The table lists the band gap, ionisation energy and electron affinity of 10 films with (111) faces, calculated with WC in SIESTA.

| crystal | crystal structure | film | band gap (eV) | ionisation energy (eV) | electron affinity (eV) |
|---|---|---|---|---|---|
| Rb2S(111) | – | 9 Å, Rb at the surface | 2.2 | 2.498 | 0.33 |
| RbKS(111) | – | 9 Å, K at the surface | 2.2 | 2.894 | 0.72 |
| RbNaS(111) | – | 9 Å, Na at the surface | 1.7 | 3.739 | 2.05 |
| Si(111) | diamond | 18.8 Å, H-capped | 0.8 | 4.708 | 3.95 |
| Si3H(111) | – | 10 Å, H-capped, H at the surface | 1.1 | 4.830 | 3.78 |
| Ag2O(111) | Pn-3m | 10.9 Å | 0.4 | 5.072 | 4.67 |
| Si3Br(111) | – | 10 Å, H-capped, Br at the surface | 0.8 | 5.159 | 4.37 |
| Si3Cl(111) | – | 10 Å, H-capped, Cl at the surface | 0.9 | 5.590 | 4.73 |
| Si3F(111) | – | 10 Å, H-capped, F at the surface | 0.8 | 6.589 | 5.76 |
| SrF2(111) | fluorite | 10.0 Å | 6.9 | 7.423 | 0.57 |

There is a general tendency for the band gap to be smaller where the electron affinity is larger. Si3Cl(111) and Si(111) run against this tendency. Although the electron affinity of Si3Cl(111) is larger, 4.73 eV as against 3.95 eV, its band gap (0.9 eV) is larger than that of Si(111) (0.8 eV). Of the crystals listed, Si3F(111) has the largest electron affinity, 5.76 eV, and Rb2S(111) has the smallest, 0.33 eV.